**Calculated Young's modulus and elastic constant C12 of crystals that contain germanium**

For 8 crystals that contain germanium, the Young's modulus and elastic constant C12 were calculated with rev-vdW-DF2 using VASP and are given below.

| crystal | Young's modulus (GPa) | C12 (GPa) |
|---|---|---|
| La2GeI2 (R-3m) | 33 | 16 |
| La2GeCl2 (R-3m) | 39 | 22 |
| GePbO2 (P4mm) | 51 | 82 |
| GeSiC2 (P-6m2) | 129 | 156 |
| Ge3SnO6 (R3) | 59 | 63 |
| GeS2 (P4_2/nmc) | 46 | -1 |
| CoGe (P2_13) | 197 | 120 |
| Ge2TeSe (P4/mmm) | 100 | 54 |

The elastic constant C12 spans from -1 GPa for GeS2 to 156 GPa for GeSiC2. In most cases, the elastic constant C12 is higher where the Young's modulus is higher. Ge2TeSe departs from this trend: its Young's modulus of 100 GPa exceeds the 51 GPa of GePbO2, yet its elastic constant C12 of 54 GPa is lower than the 82 GPa of GePbO2.